## The volume per atom and Young's modulus of crystals of three elements

In the table below are the volume per atom and Young's modulus of 8 crystals of three elements. These values were not taken from elsewhere but calculated by us with PET-OMAD-S in UPET.

| crystal | structure | volume per atom (Å³) | Young's modulus (GPa) |
|---|---|---|---|
| Al3SbAs2 | P3m1 | 24.873 | 83 |
| KLi2Sb | Heusler | 22.459 | 37 |
| Al5AsP4 | Imm2 | 20.917 | 105 |
| TaAsP | P2/c | 16.635 | 227 |
| LuPd2Si2 | I4/mmm | 16.305 | 115 |
| TaNbP2 | Pc | 15.507 | 258 |
| Hf3Ti4N7 | C2/m | 10.271 | 380 |
| TaVC2 | P-6m2 | 9.811 | 383 |

Of all the entries, Al3SbAs2 shows the largest volume per atom, namely 24.873 Å³, and TaVC2 the smallest, namely 9.811 Å³. As the volume per atom becomes larger, the Young's modulus generally becomes lower, though a few crystals may depart from this pattern. The comparison between Al3SbAs2 and KLi2Sb runs the other way. Although the volume per atom of Al3SbAs2 is larger, at 24.873 Å³ against 22.459 Å³, its Young's modulus is higher, at 83 GPa against 37 GPa.